### Table of iron vacancies with their computed outward shift of the neighbours, maximum shift of a host atom and defect formation energy

The table below lists 11 iron vacancies with their outward shift of the neighbours, maximum shift of a host atom and defect formation energy. All of these values come from SevenNet-0 calculations run in SevenNet.

| crystal | crystal structure | defect | mean outward shift of neighbours (Å) | max. shift of a host atom (Å) | defect formation energy (eV) |
|---|---|---|---|---|---|
| FeCo6Pt | P4/mmm | Fe vacancy, cell of 31 atoms | -0.05 | 0.08 | 1.36 |
| FeNi | WC type | Fe vacancy, cell of 35 atoms | -0.02 | 0.03 | 1.09 |
| FeNi6Pt | P4/mmm | Fe vacancy, cell of 31 atoms | -0.02 | 0.02 | 1.29 |
| FeNi4 | I4/m | Fe vacancy, cell of 29 atoms | -0.02 | 0.03 | 1.40 |
| FePt3 | P4/mmm | Fe vacancy, cell of 31 atoms | -0.01 | 0.01 | 0.57 |
| AlFe2Co | P4/mmm | Fe vacancy, cell of 31 atoms | -0.01 | 0.12 | 1.26 |
| Fe2Ni3Pt3 | Pmm2 | Fe vacancy (site 1 of 2), cell of 31 atoms | 0.01 | 0.07 | 1.29 |
| CaFe2AsP | I4mm | Fe vacancy, cell of 24 atoms | 0.02 | 0.06 | 1.04 |
| FeNiB2 | P2_1/m | Fe vacancy, cell of 31 atoms | 0.03 | 0.15 | 1.18 |
| CsFeS2 | Immm | Fe vacancy, cell of 31 atoms | 0.03 | 0.17 | 2.75 |
| AlFe3N4 | R3m | Fe vacancy (site 1 of 3), cell of 31 atoms | 0.06 | 0.19 | 1.39 |

If you sort by maximum shift of a host atom, the outward shift of the neighbours tends to climb along with it. It is a tendency, not a strict rule. The Fe vacancy in FeCo6Pt and the Fe vacancy in FePt3 go against the trend. The Fe vacancy in FeCo6Pt has the larger maximum shift of a host atom of the two (0.08 Å versus 0.01 Å), but its outward shift of the neighbours of -0.05 Å is smaller than the -0.01 Å we get for the Fe vacancy in FePt3. The energies refer to neutral defects, where atoms are exchanged with the pure elements.